We calculated the formation energy and shear modulus of 16 crystals that contain strontium at the MACE-MPA-0 level with MACE 0.3.16. The values are listed in the table below. The mean atomic mass is fixed by the chemical formula and is therefore not a result of the calculations.

```
crystal,structure,mean atomic mass (u),formation energy (eV/atom),shear modulus (GPa)
Ba2SrHf3O9,Pmm2,69,-3.526,96.08
SrCaTi2O6,Fm-3m,32,-3.262,105.69
BaSrTiNbO6,Pmmm,46,-3.091,86.74
BaSrHfGeO6,F-43m,57,-2.941,98.76
SrAl2SnO6,P-3m1,36,-2.507,44.99
SrLi8CdB4O12,P2/m,19,-2.397,30.90
Sr4TeS3,Pm-3m,72,-1.981,28.61
Sr4Te3S,Pm-3m,96,-1.799,22.54
SrAsNO2,P4/mmm,42,-1.184,103.89
SrPBr,I4mm,66,-0.882,10.83
SrCo2AsP,Pmmn,62,-0.739,36.49
BaSrGa2As2,Pm,86,-0.722,21.38
K5Sr2Bi3,I4/mmm,100,-0.527,8.11
SrCaFe4As4,Cmmm,65,-0.522,38.00
SrNbRu2Si2,P4mm,73,-0.361,34.66
K3Sr,Cu3Au type,51,0.104,1.77
```

The shear modulus ranges from 1.77 GPa for K3Sr to 105.69 GPa for SrCaTi2O6. There is a general tendency for the shear modulus to decrease as the formation energy increases.

The trend does not hold for SrCaFe4As4 and Sr4Te3S. The formation energy is higher for SrCaFe4As4 (−0.522 eV/atom) than for Sr4Te3S (−1.799 eV/atom), but the shear modulus of SrCaFe4As4, 38.00 GPa, is higher than the 22.54 GPa of Sr4Te3S. Another such case involves SrNbRu2Si2 and SrPBr. Here SrNbRu2Si2 has the higher formation energy (−0.361 eV/atom versus −0.882 eV/atom), whereas its shear modulus (34.66 GPa) is higher than that of SrPBr (10.83 GPa). Of the crystals listed, 7 contain oxygen. Their shear modulus averages 81.01 GPa, whereas the remaining crystals average 22.49 GPa.